Calculated volume per atom and density of crystals of space group P-43m

Calculations with SevenNet-l3i5 in SevenNet gave the volume per atom and density of 15 crystals of space group P-43m, which are collected in the table below. The mean atomic mass was determined from the chemical formula and not from the calculations.

\begin{tabular}{lrrr}
\hline
crystal & mean atomic mass (u) & volume per atom (Å³) & density (g/cm³) \\
\hline
Zr3SiO8 & 35.8 & 10.893 & 5.5 \\
MgZn3O4 & 35.6 & 12.356 & 4.8 \\
YAl3N4 & 28.2 & 12.554 & 3.7 \\
Ga3InN4 & 47.5 & 12.768 & 6.2 \\
Cu4SeO & 58.2 & 17.538 & 5.5 \\
Zn4S3O & 46.7 & 17.975 & 4.3 \\
In4AsN3 & 72.0 & 18.726 & 6.4 \\
Al4As3N & 43.3 & 19.477 & 3.7 \\
Zn4Se3O & 64.3 & 20.443 & 5.2 \\
Cu3Ag2Se4 & 80.3 & 22.140 & 6.0 \\
Zn4Te3O & 82.5 & 24.725 & 5.5 \\
CdPtPb & 171.6 & 24.823 & 11.5 \\
Al3InAs4 & 61.9 & 25.068 & 4.1 \\
MgZn3Te4 & 91.4 & 30.817 & 4.9 \\
Ga3InSb4 & 101.4 & 31.316 & 5.4 \\
\hline
\end{tabular}

The volume per atom and the mean atomic mass generally rose together: a larger volume per atom mostly went with a higher mean atomic mass. This tendency did not hold for Al4As3N and Cu4SeO. Although Al4As3N had the larger volume per atom (19.477 Å³ against 17.538 Å³), its mean atomic mass of 43.3 u was lower than the 58.2 u of Cu4SeO. The 4 crystals that contain nitrogen had a mean volume per atom of 15.881 Å³, compared with 21.645 Å³ for the others. For CdPtPb and Al3InAs4, the volume per atom was close (24.823 Å³ and 25.068 Å³), whereas the mean atomic mass was not: 171.6 u for CdPtPb and 61.9 u for Al3InAs4.